Calculated density of states near the Fermi level and mean nearest-neighbour distance of crystals that contain niobium

Below are calculated values for 9 crystals that contain niobium. The table gives the density of states near the Fermi level and mean nearest-neighbour distance, computed with PBEsol in GPAW 26.7.0. The formula alone gives the mean atomic mass. No calculation was needed for it.

| crystal | DOS within 0.2 eV of the Fermi level (states/eV per atom) | mean nearest-neighbour distance (Å) | mean atomic mass (u) |
|---|---|---|---|
| TaNbW2Mo4 (R-3m) | 0.5 | 2.74 | 128 |
| Nb3W (Pmma) | 1.0 | 2.77 | 116 |
| TaNbGa6 (P4/mmm) | 0.2 | 2.68 | 87 |
| TaNbAl6 (P4/mmm) | 0.1 | 2.71 | 54 |
| NbMoN2 (I4_1/amd) | 0.6 | 2.15 | 54 |
| NbN (P6_3/mmc) | 0.6 | 2.19 | 53 |
| NbC (P6_3mc) | 0.6 | 2.10 | 52 |
| NbMoO4 (Cmmm) | 0.6 | 1.99 | 42 |
| Ti2NbCN2 (I4mm) | 0.3 | 2.10 | 38 |

Crystals with a higher mean atomic mass mostly have a larger mean nearest-neighbour distance as well. TaNbW2Mo4 and Nb3W break the tendency. With 128 u, TaNbW2Mo4 has a higher mean atomic mass than Nb3W, which has 116 u. Yet the mean nearest-neighbour distance of TaNbW2Mo4, 2.74 Å, is smaller than that of Nb3W, 2.77 Å. At the top of the range in mean nearest-neighbour distance is Nb3W, with 2.77 Å. At the bottom is NbMoO4, with 1.99 Å.